Using VASP with LDA, the band gap and effective hole mass were calculated for 6 crystals that contain tin. The table below shows what came out. The atomic positions and cell shapes come from an earlier relaxation with PBEsol. The mean atomic mass is given for reference. It follows from the formula and is not something the calculations produce. Keep in mind that LDA usually gives band gaps that are smaller than measured band gaps.

<table>
<tr><th>crystal</th><th>band gap (eV)</th><th>hole mass (mₑ)</th><th>mean atomic mass (u)</th></tr>
<tr><td>Mg2Sn2SeS3 (Pm)</td><td>0.34</td><td>0.299</td><td>58</td></tr>
<tr><td>Cd4SnS6 (Cc)</td><td>0.95</td><td>0.474</td><td>69</td></tr>
<tr><td>SiSnC2 (P6_3mc)</td><td>1.59</td><td>0.521</td><td>43</td></tr>
<tr><td>HfSnPb2O6 (I4mm)</td><td>2.33</td><td>0.660</td><td>81</td></tr>
<tr><td>Sr2HfSnO6 (P4/m)</td><td>3.53</td><td>1.103</td><td>57</td></tr>
<tr><td>Zr2HfSnO8 (Amm2)</td><td>2.90</td><td>1.512</td><td>51</td></tr>
</table>

Of all the crystals in the table, Sr2HfSnO6 has the largest band gap, at 3.53 eV, and Mg2Sn2SeS3 has the smallest band gap, at 0.34 eV. There is a tendency in the table: where the band gap is larger, the effective hole mass is usually larger as well. It is a tendency, not a strict law, so some crystals may not follow it. We can see an exception when we compare Sr2HfSnO6 with Zr2HfSnO8. Sr2HfSnO6 has the larger band gap (3.53 eV against 2.90 eV), and yet its effective hole mass of 1.103 mₑ is smaller than the 1.512 mₑ of Zr2HfSnO8. We can split the table into two groups. The 3 crystals that contain oxygen have an average band gap of 2.92 eV, and the other crystals average 0.96 eV.